Point defects in crystals that contain arsenic compared by maximum shift of a host atom, defect formation energy and outward shift of the neighbours

For 8 point defects in crystals that contain arsenic, the maximum shift of a host atom, defect formation energy and outward shift of the neighbours were calculated with PBEsol, using GPAW, and the results are collected in the following table.

| crystal | crystal structure | defect | max. shift of a host atom (Å) | defect formation energy (eV) | mean outward shift of neighbours (Å) |
|---|---|---|---|---|---|
| Ga4In4SbAs7 | Amm2 | As vacancy (site 3 of 5), cell of 31 atoms | 0.5 | 2.6 | -0.24 |
| AlGaSbAs | P3m1 | As-on-Sb antisite, cell of 36 atoms | 0.1 | -0.5 | -0.13 |
| Sr2AgPtAs2 | P-6m2 | Pt-on-Ag antisite, cell of 24 atoms | 0.1 | -0.6 | -0.06 |
| GaInAs2 | P-4m2 | Ga-on-As antisite, cell of 32 atoms | 0.2 | 1.8 | -0.03 |
| NbSiAs | P4/nmm | As vacancy, cell of 23 atoms | 0.1 | 2.9 | -0.01 |
| AlGaIn2As4 | R3m | Al-on-As antisite (next to 1 Ga and 3 In), cell of 32 atoms | 0.1 | 2.0 | 0.03 |
| FeSiAs | half-Heusler | Si vacancy, cell of 23 atoms | 0.0 | 1.3 | 0.05 |
| Al2SbAs | Cm | Sb-on-Al antisite (site 4 of 6), cell of 24 atoms | 0.8 | 1.7 | 0.23 |

The table offers no clear connection between the maximum shift of a host atom of a crystal and its outward shift of the neighbours. The outward shift of the neighbours is largest for the Sb-on-Al antisite in Al2SbAs, at 0.23 Å, and smallest for the As vacancy in Ga4In4SbAs7, at -0.24 Å. Separating out the 4 crystals that contain gallium gives a mean outward shift of the neighbours of -0.09 Å for this group and 0.05 Å for the others.

Only neutral defects are treated here, and their energies are referenced to the pure elements with which atoms are exchanged.